The table lists the minimum direct gap and effective hole mass of 14 crystals that contain arsenic, calculated with LDA in SIESTA 5.4.2. Before these calculations, the structures were relaxed with PBEsol. Bear in mind that some of these crystals exist only on paper, and calculations like these cannot tell whether all of them can be made.

```
crystal	structure	minimum direct gap (eV)	hole mass (mₑ)
AlGaInAs3	Imm2	0.4	0.082
Al3Ga2As4N	I-4m2	0.4	0.125
Sr5As3H	P6_3/mcm	0.5	0.195
Ba5As3H	P6_3/mcm	0.5	0.204
AlB3As4	P-43m	1.0	0.226
BAs	zinc blende	3.4	0.231
Al5As4P	I-4m2	1.5	0.248
Al2AsP	R3m	2.2	0.270
AlAs	wurtzite	1.8	0.279
TaPb2AsO6	Amm2	1.5	0.343
SrAgAs	P4_2/mmc	0.7	0.505
Li6AsPO8	P23	4.3	1.880
Li3AsO4	Pmn2_1	4.2	2.857
Ca2MgAs2H4O10	P-1	3.9	3.211
```

Ca2MgAs2H4O10 has the largest effective hole mass in the table (3.211 mₑ) and AlGaInAs3 the smallest (0.082 mₑ). Crystals with a larger minimum direct gap mostly have a larger effective hole mass as well. The tendency does not hold for BAs and SrAgAs. Although BAs has the larger minimum direct gap of the two (3.4 eV, 0.7 eV), its effective hole mass of 0.231 mₑ is smaller than the 0.505 mₑ of SrAgAs. The mean effective hole mass is 2.073 mₑ over the 4 crystals that contain oxygen and 0.237 mₑ over the remainder.